None of the values in this table are measured. The formation energy, mean nearest-neighbour distance and band gap of these 12 crystals that contain calcium come from r2SCAN calculations carried out in VASP. One column is not a result of the calculations at all: the mean atomic mass is given by the formula.

\begin{tabular}{lrrrr}
\hline
crystal & mean atomic mass (u) & formation energy (eV/atom) & mean nearest-neighbour distance (Å) & band gap (eV) \\
\hline
Ba3Ca (Cu3Au type) & 113.0 & 0.04 & 4.4106 & 0.00 \\
BaCaPd4Sb4 (I4/mmm) & 109.0 & -0.70 & 2.8691 & 0.00 \\
CaCuBi (half-Heusler) & 104.2 & -0.56 & 2.8794 & 0.00 \\
CaMg3Te8 (R-3) & 94.5 & -0.83 & 2.8495 & 1.58 \\
SrCa2As2 (P-3m1) & 63.5 & -1.40 & 2.9945 & 1.90 \\
Ba3Sr2CaO6 (P-62m) & 60.3 & -2.84 & 2.5669 & 3.15 \\
Ca4SiGe7 (R3m) & 58.1 & -0.54 & 2.7022 & 0.00 \\
Ca2SeS (P-6m2) & 47.8 & -2.22 & 2.8351 & 3.06 \\
Ca4Si5Ge3 (R3m) & 43.2 & -0.47 & 2.6576 & 0.00 \\
Ca2LaRuO6 (R-3) & 41.6 & -2.67 & 2.0838 & 1.15 \\
Ca2SiO4 (I4/mmm) & 24.6 & -3.21 & 1.9455 & 4.88 \\
CaLiN (Pnma) & 20.3 & -0.81 & 2.1913 & 1.90 \\
\hline
\end{tabular}

As a rule, the crystals with a larger mean nearest-neighbour distance also have a higher mean atomic mass, though the rule is not strict. SrCa2As2 and BaCaPd4Sb4 run against this: SrCa2As2 has the larger mean nearest-neighbour distance (2.9945 Å against 2.8691 Å), yet its mean atomic mass is lower (63.5 u against 109.0 u). A similar mean nearest-neighbour distance does not mean a similar mean atomic mass. For CaMg3Te8 the values are 2.8495 Å and 94.5 u, for Ca2SeS they are 2.8351 Å and 47.8 u.